Calculated change in volume per atom and distance to the site's neighbours for point defects in crystals that contain magnesium

The following table gives change in volume per atom and distance to the site's neighbours for 8 point defects in crystals that contain magnesium, as calculated by SevenNet 0.13.0 at the SevenNet-l3i5 level.

```
crystal,crystal structure,defect,change in volume (%),mean distance to neighbours (Å)
LiMgVO4,Cmcm,"N-doped, cell of 28 atoms",1.00,1.68
Mg3Zn2HgO6,C2,"F-doped, cell of 36 atoms",1.01,2.12
MgGeAs2,I-42d,"Se-doped, cell of 32 atoms",0.86,2.60
MgZn5O6,P3m1,"P-doped, cell of 36 atoms",2.84,2.27
LiMg6MnO8,P4/mmm,"H-doped, cell of 32 atoms",1.05,2.23
MgO2,Pa-3,"Br-doped, cell of 48 atoms",2.53,1.87
BaMg2Tl,Heusler,"Zn-doped, cell of 32 atoms",-1.10,3.24
Mg3ZnO4,Pm-3m,16.7% Bi,14.10,2.40
```

The values of change in volume per atom give no clear indication of distance to the site's neighbours here. Among the crystals listed, distance to the site's neighbours is largest for Zn-doped BaMg2Tl and smallest for N-doped LiMgVO4, with 3.24 Å and 1.68 Å respectively.